### Calculated densities of states near the Fermi level of crystals that contain titanium

Set: 10 crystals that contain titanium. Quantities: densities of states near the Fermi level. Source: PBE+rVV10L calculations in VASP 6.6.1. The input structures had been relaxed with PBEsol first. Mean atomic mass is a property of the formula, not an output of the calculations.

| crystal | structure | DOS within 0.2 eV of the Fermi level (states/eV per atom) | mean atomic mass (u) |
|---|---|---|---|
| TiGaSb | Fdd2 | 0.39 | 80 |
| HfTiN2 | Pmmn | 0.33 | 64 |
| ZrTi2TaSi4 | Pmmm | 0.57 | 60 |
| ZrHfTi2Si4 | Pmmm | 0.55 | 60 |
| HfTi2N3 | P-3m1 | 0.36 | 53 |
| TiTaO4 | Cmmm | 0.52 | 49 |
| La2ScTiO6 | P4/mmm | 0.41 | 47 |
| TiAlMoC | P-3m1 | 0.31 | 46 |
| Ti2N | I4_1/amd | 0.42 | 37 |
| TiNbO4 | Cmmm | 0.58 | 34 |

Top of the range in density of states near the Fermi level: TiNbO4, 0.58 states/eV per atom. Bottom: TiAlMoC, 0.31 states/eV per atom. The density of states near the Fermi level and the mean atomic mass show no clear relation in this table. ZrTi2TaSi4 and TiNbO4 have nearly the same density of states near the Fermi level, 0.57 states/eV per atom and 0.58 states/eV per atom. Their mean atomic mass differs clearly: 60 u against 34 u.